**Crystals of space group Cm: minimum direct gaps**

For 15 crystals of space group Cm, we calculated minimum direct gaps with PBE in Quantum ESPRESSO 7.5. The results are in the table. The mean atomic mass was not computed. It is taken from each formula.

```
crystal     mean atomic mass (u)  minimum direct gap (eV)
Al4GaBN6                    22.7                     3.46
Mg2ZnSi3N6                  23.5                     1.22
TiSiN2O                     24.0                     2.07
Sc3AlO6                     25.8                     3.82
Sc4InB2N7                   29.6                     0.90
Mg3Zn2CdO6                  34.3                     1.39
ScInN2                      46.9                     1.47
ScAlIn4N6                   51.3                     0.83
Y2GaInN4                    52.3                     0.88
AlGa3In2P6                  54.3                     1.02
MgSn5O6                     59.5                     1.69
AlIn3P4                     61.9                     0.94
AlGa4As4P                   63.7                     0.72
Cd5HgS6                     79.6                     0.70
InGe2SbTe5                 113.3                     0.39
```

The largest minimum direct gap is found for Sc3AlO6 (3.82 eV), the smallest minimum direct gap for InGe2SbTe5 (0.39 eV). The minimum direct gap and the mean atomic mass mostly run against each other: a larger minimum direct gap usually means a lower mean atomic mass. MgSn5O6 and Sc4InB2N7 break the trend. With 1.69 eV, the minimum direct gap of MgSn5O6 is larger than the 0.90 eV of Sc4InB2N7. The mean atomic mass of MgSn5O6 is higher, though: 59.5 u against 29.6 u. For the 4 crystals that contain oxygen, the minimum direct gap averages 2.24 eV. The remaining crystals average 1.14 eV.